For 10 crystals of space group P2_1, I calculated the density, lattice parameter b and volume per atom with LDA in VASP 6.6.1, and the results are in the table below. Unlike the other columns, the mean atomic mass is simply worked out from the formula.

```
crystal	mean atomic mass (u)	density (g/cm³)	b (Å)	volume per atom (Å³)
NiRuSi2	53.98	7.606	4.58	11.79
SiGeO4	27.45	3.300	4.92	13.82
NiPdPt2Ge4	105.72	11.553	6.00	15.20
AlGaInN3	42.26	5.868	5.24	11.96
SiC	20.05	3.247	5.80	10.25
ZrGeO4	37.98	6.093	4.81	10.35
Co2SiGe	54.65	8.210	4.45	11.05
Pd4Ge2SnPb	112.11	10.692	6.23	17.41
Ni2SiGe	54.53	7.773	4.49	11.65
SiSn	73.40	5.355	6.93	22.76
```

Where the lattice parameter b is larger, the volume per atom tends to be larger too. SiC and NiRuSi2 go the other way. The lattice parameter b is 5.80 Å for SiC and 4.58 Å for NiRuSi2, so larger for SiC, but the volume per atom of SiC is smaller, 10.25 Å³ against 11.79 Å³.

Another case is ZrGeO4, which has a larger lattice parameter b than Ni2SiGe (4.81 Å vs. 4.49 Å) and still ends up with a smaller volume per atom: 10.35 Å³, compared with 11.65 Å³ for Ni2SiGe. Of all the crystals here, SiSn has the largest volume per atom (22.76 Å³) and SiC the smallest (10.25 Å³).